## Calculated refractive index at 193 nm, density and maximum atomic spin moment of crystals that contain oxygen

The table lists the refractive index at 193 nm, density and maximum atomic spin moment of 6 crystals that contain oxygen. All values were calculated with PBEsol in GPAW 26.7.0.

```
crystal	structure	refractive index at 193 nm	density (g/cm³)	max. spin moment of an atom (μB)
Mn3WO6	R-3	2.041	6.337	4.3
Mn3TeO6	R-3	2.025	5.345	4.3
SrVO3	cubic perovskite	1.959	5.540	0.3
TiFeO3	R-3	1.928	4.952	3.5
Ti2FeNiO6	R3	1.679	5.071	3.6
TiNiO3	R-3	1.503	5.224	1.5
```

The highest refractive index at 193 nm in the table is that of Mn3WO6. The lowest is that of TiNiO3. Crystals with a higher density mostly have a higher refractive index at 193 nm as well. This is a tendency, not a strict rule.

An exception appears with TiNiO3 and TiFeO3. Of the two, TiNiO3 has the higher density: 5.224 g/cm³ versus 4.952 g/cm³. Its refractive index at 193 nm, however, is lower: 1.503 versus 1.928. The mean refractive index at 193 nm is 1.703 for the 3 crystals that contain titanium. It is 2.008 for the others.